### Computed change in volume per atom, distance to the site's neighbours, maximum gap near the Fermi level and substitution energy for a set of oxygen-doped crystals

Listed below are 6 oxygen-doped crystals together with their change in volume per atom, distance to the site's neighbours, maximum gap near the Fermi level and substitution energy. Each value comes from a calculation with r2SCAN in GPAW.

| crystal | crystal structure | defect | change in volume (%) | mean distance to neighbours (Å) | max. gap near the Fermi level (eV) | substitution energy (eV) |
|---|---|---|---|---|---|---|
| BN | wurtzite | O-doped, cell of 36 atoms | 0.7 | 1.6689 | 5.62 | 3.45 |
| Ge3N4 | I-43d | O-doped, cell of 28 atoms | 1.8 | 1.9291 | 1.78 | -0.32 |
| Si2GeN4 | P2_1/m | O-doped, cell of 28 atoms | 1.4 | 1.8198 | 3.66 | 1.06 |
| Si3N4 | I-43d | O-doped, cell of 28 atoms | 0.8 | 1.8243 | 4.37 | 1.28 |
| Si3Ge3N8 | R3 | O-doped, cell of 28 atoms | 1.7 | 1.8871 | 3.25 | 0.83 |
| B2PN | P-4m2 | O-doped, cell of 32 atoms | -2.1 | 1.9230 | 0.41 | -2.71 |

The largest maximum gap near the Fermi level in the table belongs to O-doped BN (5.62 eV), and the smallest belongs to O-doped B2PN (0.41 eV). Sorted by maximum gap near the Fermi level, the crystals fall in exactly the same order as when sorted by substitution energy, with no exceptions.

Each defect is neutral, and the pure elements serve as the source and sink for the atoms exchanged.